## Crystals of three elements: Young's modulus, elastic constant C11, longitudinal speed of sound and Poisson's ratio

For 9 crystals of three elements, the Young's modulus, elastic constant C11, longitudinal speed of sound and Poisson's ratio were calculated with MACE-MPA-0, using MACE. The results are given in the following table.

| crystal | Young's modulus (GPa) | C11 (GPa) | longitudinal speed of sound (km/s) | Poisson's ratio |
|---|---|---|---|---|
| AlIn2Bi3 (P3m1) | 30.1 | 51 | 2.715 | 0.3499 |
| In3Te2S (I4/mmm) | 38.2 | 57 | 3.039 | 0.3248 |
| Ca3BiN (Pm-3m) | 94.2 | 97 | 4.664 | 0.1951 |
| RuBiO3 (R3m) | 114.3 | 180 | 4.445 | 0.3378 |
| Pt4SiGe3 (I4mm) | 115.8 | 226 | 3.989 | 0.3787 |
| Zr5SnN8 (R-3m) | 148.9 | 258 | 6.215 | 0.3385 |
| Mg2SiO4 (spinel) | 267.1 | 286 | 9.471 | 0.2238 |
| TiTaW2 (P4/mmm) | 171.5 | 286 | 4.393 | 0.3600 |
| Ta2MoN3 (P3) | 188.2 | 374 | 5.212 | 0.3727 |

The highest Young's modulus in the table is that of Mg2SiO4, at 267.1 GPa, and the lowest is that of AlIn2Bi3, at 30.1 GPa. A higher elastic constant C11 mostly goes together with a higher Young's modulus in this table. An exception is found in Ta2MoN3 and Mg2SiO4: the elastic constant C11 of Ta2MoN3 is higher (374 GPa against 286 GPa), but its Young's modulus of 188.2 GPa is lower than the 267.1 GPa of Mg2SiO4.